Calculated minimum direct gap and lattice parameter a of crystals of space group P-3m1

Listed here are 6 crystals of space group P-3m1 with their minimum direct gap and lattice parameter a, calculated at the vdW-DF-C09 level using SIESTA.

```
crystal,minimum direct gap (eV),a (Å)
Sc2Ge2Se5,0.895,3.916
Sc2GeSb2S7,0.634,3.800
Sc2Ge2S5,0.914,3.751
HfSeS,1.064,3.664
Ca2HN,1.874,3.463
Sc2Ge2O5,0.986,3.243
```

Among these crystals, the minimum direct gap reaches its maximum of 1.874 eV for Ca2HN and its minimum of 0.634 eV for Sc2GeSb2S7. The table shows a general trend of smaller minimum direct gaps in crystals with larger lattice parameters a.

The tendency does not hold for Sc2Ge2Se5 and Sc2GeSb2S7. The lattice parameter a is 3.916 Å for Sc2Ge2Se5 and 3.800 Å for Sc2GeSb2S7, so it is larger for Sc2Ge2Se5, whereas the minimum direct gap of Sc2Ge2Se5 (0.895 eV) is larger than that of Sc2GeSb2S7 (0.634 eV). The 3 crystals that contain sulfur have a mean minimum direct gap of 0.871 eV, and the others one of 1.252 eV.